The table lists the net spin moment per atom and density of states near the Fermi level of 11 crystals with the half-Heusler structure, calculated with PBE in CP2K. The geometries used here had been relaxed with PBEsol. Unlike the other columns, the mean atomic mass follows directly from the formula.

| crystal | net moment per atom (μB) | DOS within 0.2 eV of the Fermi level (states/eV per atom) | mean atomic mass (u) |
|---|---|---|---|
| MnPtSb | 1.35 | 0.3 | 123.9 |
| MnNiSb | 1.33 | 0.2 | 78.5 |
| MgMnBi | 1.30 | 0.7 | 96.1 |
| MnPtSn | 1.21 | 0.6 | 122.9 |
| CrNiSb | 1.02 | 0.7 | 77.5 |
| VMoSi | 0.37 | 0.7 | 58.3 |
| VWSi | 0.36 | 0.7 | 87.6 |
| VPtSi | 0.33 | 0.7 | 91.4 |
| VNiSi | 0.31 | 1.3 | 45.9 |
| CoMoSi | 0.24 | 1.2 | 61.0 |
| NiMoSi | 0.00 | 1.9 | 60.9 |

In most cases, a crystal with a higher density of states near the Fermi level has a smaller net spin moment per atom. MnPtSb runs against this: its density of states near the Fermi level is higher than that of MnNiSb (0.3 states/eV per atom against 0.2 states/eV per atom), yet its net spin moment per atom is larger (1.35 μB against 1.33 μB).